# Density of states near the Fermi level, outward shift of the neighbours and maximum shift of a host atom of yttrium vacancies from calculation

This table holds calculated values, not measured ones: the density of states near the Fermi level, outward shift of the neighbours and maximum shift of a host atom of 7 yttrium vacancies, obtained with r2SCAN in the unnamed plane-wave code.

| crystal | crystal structure | defect | DOS within 0.4 eV of the Fermi level (states/eV per atom) | mean outward shift of neighbours (Å) | max. shift of a host atom (Å) |
|---|---|---|---|---|---|
| Y3Sc2InP6 | P3m1 | Y vacancy (site 3 of 3), cell of 47 atoms | 0.262 | 0.05 | 0.1 |
| Y2Sc3N5 | R-3m | Y vacancy, cell of 39 atoms | 0.274 | 0.14 | 0.2 |
| YNbBe2Si2 | P-3m1 | Y vacancy, cell of 23 atoms | 0.297 | 0.01 | 0.0 |
| YIr2Si2 | I4/mmm | Y vacancy, cell of 24 atoms | 0.313 | 0.00 | 0.0 |
| YGa5Co | P4/mmm | Y vacancy, cell of 27 atoms | 0.347 | -0.15 | 0.2 |
| YIn3 | Cu3Au type | Y vacancy, cell of 31 atoms | 0.435 | -0.11 | 0.1 |
| Y4TeSe2 | R-3m | Y vacancy (6-fold site), cell of 27 atoms | 0.609 | -0.04 | 0.1 |

Crystals with a larger outward shift of the neighbours mostly have a lower density of states near the Fermi level. Compare the Y vacancy in Y4TeSe2 with the Y vacancy in YGa5Co. Although the Y vacancy in Y4TeSe2 has the larger outward shift of the neighbours, -0.04 Å against -0.15 Å, its density of states near the Fermi level of 0.609 states/eV per atom is higher than that of the Y vacancy in YGa5Co, 0.347 states/eV per atom. The highest density of states near the Fermi level in the table belongs to the Y vacancy in Y4TeSe2, at 0.609 states/eV per atom, and the lowest to the Y vacancy in Y3Sc2InP6, at 0.262 states/eV per atom.